### Computed work function, density of states near the Fermi level and mean nearest-neighbour distance across single layers

The values below are work function, density of states near the Fermi level and mean nearest-neighbour distance of 11 single layers, computed with vdW-DF-C09 as implemented in SIESTA.

```
crystal    work function (eV)  DOS within 0.2 eV of the Fermi level (states/eV per atom)  mean nearest-neighbour distance (Å)
YCl                       4.7                                                        1.6                                 2.75
SrSbSe2Br                 4.8                                                        0.4                                 2.90
CoTe2                     4.8                                                        0.7                                 2.55
CuI2                      5.4                                                        0.7                                 2.57
TaSnSe4                   5.5                                                        0.4                                 2.63
TiWSe4                    5.7                                                        0.5                                 2.55
ZrWSe4                    5.8                                                        0.5                                 2.60
HfWSe4                    5.8                                                        0.5                                 2.60
TaWMoS6                   5.8                                                        0.4                                 2.42
NbSn3S8                   5.9                                                        0.4                                 2.54
NbMoS4                    6.0                                                        0.5                                 2.43
```

Of all entries, NbMoS4 has the largest work function, 6.0 eV, and YCl the smallest, 4.7 eV. The mean nearest-neighbour distance generally runs against the work function: a larger work function mostly comes with a smaller mean nearest-neighbour distance. ZrWSe4 has a larger work function than CoTe2 (5.8 eV against 4.8 eV), yet its mean nearest-neighbour distance is larger: 2.60 Å against 2.55 Å. The tendency also fails for HfWSe4 relative to TiWSe4: despite a larger work function (5.8 eV against 5.7 eV), HfWSe4 shows a larger mean nearest-neighbour distance, namely 2.60 Å against 2.55 Å. For the 3 crystals that contain sulfur, the mean work function comes to 5.9 eV. The remaining crystals average 5.3 eV.